For 11 crystals that contain potassium, the birefringence, formation energy and volume per atom were computed at the PBE level with the unnamed code. The values are given in the table.

```
crystal,"birefringence, extraordinary less ordinary index",formation energy (eV/atom),volume per atom (Å³)
KGaF4 (I-4m2),0.01,-2.665,17.34
KTaO3 (cubic perovskite),0.00,-2.656,13.04
KTlSnF6 (P3m1),-0.03,-2.487,17.62
KCaCO3F (P-6m2),-0.13,-2.457,14.83
K2PtF6 (P-3m1),-0.04,-2.157,16.08
KCl (rock salt),0.00,-1.999,32.49
RbKCl2 (P4/mmm),0.00,-1.986,35.21
KYS2 (R-3m),-0.28,-1.920,26.18
CsKSn4Cl10 (I422),-0.27,-1.322,31.50
KSn2Cl5 (I4/mcm),-0.28,-1.307,29.66
K2CdSiSe4 (I-4),-0.09,-0.866,31.18
```

In general, a higher formation energy went together with a lower birefringence, although not in every case. The tendency did not hold for RbKCl2 compared with KCaCO3F: with a higher formation energy (-1.986 eV/atom against -2.457 eV/atom), RbKCl2 had a higher birefringence, 0.00 against -0.13. A second deviation was observed for K2CdSiSe4, whose formation energy of -0.866 eV/atom exceeded the -1.920 eV/atom of KYS2, and whose birefringence of -0.09 was nonetheless higher than that of KYS2 (-0.28). A mean birefringence of -0.19 was found for the 3 crystals that contain tin, and one of -0.07 for the rest.

It is known that PBE gives slightly larger volumes than measured, and hence slightly lower densities.